Below, the minimum direct gap and ionisation energy of 10 films with (11-20) faces are shown. These values were obtained from PBE calculations in CP2K. Relaxation of the structures was done beforehand, with PBEsol.

| crystal | crystal structure | film | minimum direct gap (eV) | ionisation energy (eV) |
|---|---|---|---|---|
| CdPb3Te4(11-20) | R-3m | 6.7 Å | 0.3 | 4.26 |
| Cd2SnTeSe2(11-20) | P3m1 | 8.4 Å | 0.4 | 4.40 |
| Ge2SnTe2Se(11-20) | P3m1 | 6.3 Å | 0.6 | 4.56 |
| Si3Ge2C(11-20) | P3m1 | 3.6 Å | 0.7 | 4.87 |
| Al2SbP(11-20) | P3m1 | 6.1 Å | 0.8 | 5.17 |
| InN(11-20) | wurtzite | 3.5 Å | 1.3 | 5.56 |
| CaHfO2F2(11-20) | R3m | 3.7 Å | 4.4 | 5.80 |
| Al2InAsP2(11-20) | P3m1 | 4.0 Å | 2.2 | 5.89 |
| ZnCdSeS(11-20) | P3m1 | 4.0 Å | 2.6 | 6.09 |
| MgSe(11-20) | wurtzite | 8.4 Å | 2.8 | 6.59 |

The ionisation energy and the minimum direct gap tend to rise together. A higher ionisation energy is mostly found with a larger minimum direct gap. Against this tendency, the minimum direct gap of ZnCdSeS(11-20) (2.6 eV) is smaller than that of CaHfO2F2(11-20) (4.4 eV), although ZnCdSeS(11-20) has a higher ionisation energy (6.09 eV against 5.80 eV). For CaHfO2F2(11-20), the ionisation energy is 5.80 eV, and for Al2InAsP2(11-20), 5.89 eV. These are nearly the same. The minimum direct gap values, 4.4 eV and 2.2 eV, are not.